### Calculated substitution energy, change in volume per atom and distance to the site's neighbours for zirconium-doped crystals

The substitution energy, change in volume per atom and distance to the site's neighbours tabulated here were calculated for 18 zirconium-doped crystals. The calculations used PET-OMAD-S and were run in UPET 0.3.1.

```json
[
  {"crystal": "Y5Si3", "crystal structure": "P6_3/mcm", "defect": "Zr-doped, cell of 32 atoms", "substitution energy (eV)": 0.1, "change in volume (%)": -1.47, "mean distance to neighbours (Å)": 2.949},
  {"crystal": "YB4", "crystal structure": "P4/mbm", "defect": "Zr-doped, cell of 40 atoms", "substitution energy (eV)": 1.0, "change in volume (%)": -1.04, "mean distance to neighbours (Å)": 2.779},
  {"crystal": "Sc6InCd", "crystal structure": "P-6m2", "defect": "Zr-doped, cell of 24 atoms", "substitution energy (eV)": 0.2, "change in volume (%)": -0.27, "mean distance to neighbours (Å)": 3.139},
  {"crystal": "Hf5Sb4", "crystal structure": "P6_3/mcm", "defect": "Zr-doped, cell of 36 atoms", "substitution energy (eV)": -0.4, "change in volume (%)": 0.08, "mean distance to neighbours (Å)": 3.212},
  {"crystal": "ScPtSb", "crystal structure": "half-Heusler", "defect": "Zr-doped, cell of 48 atoms", "substitution energy (eV)": 0.6, "change in volume (%)": 0.11, "mean distance to neighbours (Å)": 2.708},
  {"crystal": "HfWCN", "crystal structure": "P3m1", "defect": "Zr-doped, cell of 36 atoms", "substitution energy (eV)": 0.0, "change in volume (%)": 0.17, "mean distance to neighbours (Å)": 2.334},
  {"crystal": "HfAl3", "crystal structure": "I4/mmm", "defect": "Zr-doped, cell of 32 atoms", "substitution energy (eV)": -0.4, "change in volume (%)": 0.20, "mean distance to neighbours (Å)": 2.884},
  {"crystal": "In2CdO4", "crystal structure": "spinel", "defect": "Zr-doped, cell of 28 atoms", "substitution energy (eV)": -4.6, "change in volume (%)": 0.46, "mean distance to neighbours (Å)": 2.117},
  {"crystal": "TaNb2C3", "crystal structure": "Immm", "defect": "Zr-doped, +2% biaxial strain in the (001) plane, cell of 30 atoms", "substitution energy (eV)": -0.8, "change in volume (%)": 0.51, "mean distance to neighbours (Å)": 2.279},
  {"crystal": "NbP", "crystal structure": "I4_1md", "defect": "Zr-doped, cell of 36 atoms", "substitution energy (eV)": -0.4, "change in volume (%)": 0.88, "mean distance to neighbours (Å)": 2.577},
  {"crystal": "ScInCu2O4", "crystal structure": "P-3m1", "defect": "Zr-doped, cell of 32 atoms", "substitution energy (eV)": 0.6, "change in volume (%)": 0.89, "mean distance to neighbours (Å)": 2.114},
  {"crystal": "TiTaWC3", "crystal structure": "I4mm", "defect": "Zr-doped, cell of 30 atoms", "substitution energy (eV)": -0.5, "change in volume (%)": 0.94, "mean distance to neighbours (Å)": 2.238},
  {"crystal": "TaWMoP3", "crystal structure": "P3m1", "defect": "Zr-doped, cell of 24 atoms", "substitution energy (eV)": -0.6, "change in volume (%)": 1.19, "mean distance to neighbours (Å)": 2.561},
  {"crystal": "TiTaSi4", "crystal structure": "F222", "defect": "Zr-doped, cell of 36 atoms", "substitution energy (eV)": 0.2, "change in volume (%)": 1.31, "mean distance to neighbours (Å)": 2.875},
  {"crystal": "Ti3WC4", "crystal structure": "R-3m", "defect": "Zr-doped, cell of 32 atoms", "substitution energy (eV)": 0.5, "change in volume (%)": 1.77, "mean distance to neighbours (Å)": 2.228},
  {"crystal": "TaVC", "crystal structure": "P-3m1", "defect": "Zr-doped, cell of 24 atoms", "substitution energy (eV)": 0.2, "change in volume (%)": 2.89, "mean distance to neighbours (Å)": 2.211},
  {"crystal": "RuO2", "crystal structure": "P4_2/mnm", "defect": "Zr-doped, cell of 24 atoms", "substitution energy (eV)": -5.7, "change in volume (%)": 3.16, "mean distance to neighbours (Å)": 2.060},
  {"crystal": "Al3InO6", "crystal structure": "R3", "defect": "Zr-doped, cell of 40 atoms", "substitution energy (eV)": 0.5, "change in volume (%)": 3.26, "mean distance to neighbours (Å)": 2.071}
]
```

- The substitution energy and the change in volume per atom do not appear to be related in any consistent way here.
- The 4 crystals that contain oxygen have a mean substitution energy of -2.3 eV, against 0.0 eV for the rest.
- The substitution energy ranges from -5.7 eV for Zr-doped RuO2 up to 1.0 eV for Zr-doped YB4.

The defects are neutral, and their energies are for atoms exchanged with the pure elements.